The following table gives the change in volume per atom, density of states near the Fermi level and maximum atomic spin moment for 7 zinc-doped crystals. These values come from PBEsol calculations carried out in the unnamed code.

```
crystal  crystal structure                      defect  change in volume (%)  DOS within 0.4 eV of the Fermi level (states/eV per atom)  max. spin moment of an atom (μB)
LuCu2O4             I4_1/a  Zn-doped, cell of 28 atoms                 0.647                                                       0.34                              0.34
AlFeCo2            Heusler  Zn-doped, cell of 32 atoms                -0.231                                                       0.44                              2.73
Co2B                I4/mcm  Zn-doped, cell of 24 atoms                 1.085                                                       1.00                              1.16
GaFe3           Cu3Au type  Zn-doped, cell of 32 atoms                -0.211                                                       0.73                              2.35
Fe2Ni                 Immm  Zn-doped, cell of 27 atoms                 0.551                                                       1.01                              2.57
Ni                     fcc  Zn-doped, cell of 27 atoms                 0.663                                                       1.46                              0.69
Al2NiO4             spinel  Zn-doped, cell of 28 atoms                 0.224                                                       0.34                              1.54
```

The change in volume per atom is largest for Zn-doped Co2B (1.085 %) and smallest for Zn-doped AlFeCo2 (-0.231 %). Where the change in volume per atom is larger, the maximum atomic spin moment is usually smaller. Zn-doped Co2B departs from this trend. Its change in volume per atom is larger than that of Zn-doped LuCu2O4 (1.085 % against 0.647 %), yet its maximum atomic spin moment is larger (1.16 μB against 0.34 μB). Averaged over the 3 crystals that contain iron, the change in volume per atom is 0.036 %, against 0.655 % for the other crystals.